### Calculated values of net spin moments per atom for crystals that contain oxygen

The following table reports calculated net spin moments per atom for 8 crystals that contain oxygen, obtained with r2SCAN in VASP. The geometries underlying these results were relaxed with PBE+U in a preceding step. The mean atomic mass is determined by the composition and is therefore not an outcome of the calculations.

| crystal | structure | mean atomic mass (u) | net moment per atom (μB) |
|---|---|---|---|
| Li3Ni4O4F3 | I4/mmm | 26.9 | 0.000 |
| RbVS2O7 | P1 | 28.4 | 0.182 |
| VMnFeO6 | P4_2nm | 28.6 | 0.222 |
| CoNiMo2O8 | C2/m | 36.5 | 0.416 |
| Mn2SbO5 | P-1 | 39.0 | 0.874 |
| VMn3TlO6 | Cm | 46.9 | 0.000 |
| Fe2Hg2OF6 | Fd-3m | 58.4 | 0.000 |
| Nb2V2Pt4O13 | Imm2 | 60.8 | 0.089 |

We find no evident connection between the mean atomic mass and the net spin moment per atom for this set of crystals.